**Computed band gap and effective hole mass of crystals of space group Cmmm**

Here we list band gap and effective hole mass for 6 crystals of space group Cmmm. The calculations used PBE and were run in VASP 6.6.1. The mean atomic mass is not a calculated result. It follows from the formula.

| crystal | mean atomic mass (u) | band gap (eV) | hole mass (mₑ) |
|---|---|---|---|
| Zr3HfO8 | 48.3 | 3.60 | 2.0 |
| Ba4CaZr5O15 | 51.4 | 3.14 | 1.3 |
| ZrTi3O8 | 30.2 | 1.92 | 2.8 |
| Na2YTe2F | 68.2 | 0.94 | 0.7 |
| YScAl2N4 | 30.5 | 0.84 | 0.3 |
| Mg5ZnSe6 | 55.1 | 0.62 | 0.5 |

The band gap is largest for Zr3HfO8 and smallest for Mg5ZnSe6. The values are 3.60 eV and 0.62 eV. As a rule of thumb, a larger band gap comes with a larger effective hole mass in this table. Some crystals do not follow it. The trend does not hold for Zr3HfO8 and ZrTi3O8. Band gap: 3.60 eV for Zr3HfO8, 1.92 eV for ZrTi3O8. Effective hole mass: 2.0 mₑ for Zr3HfO8, 2.8 mₑ for ZrTi3O8. So Zr3HfO8 has the larger band gap, but its effective hole mass is smaller. For the 3 crystals that contain oxygen, the band gap averages 2.89 eV. For the remaining crystals it averages 0.80 eV.

With PBE, calculated band gaps tend to be smaller than measured gaps.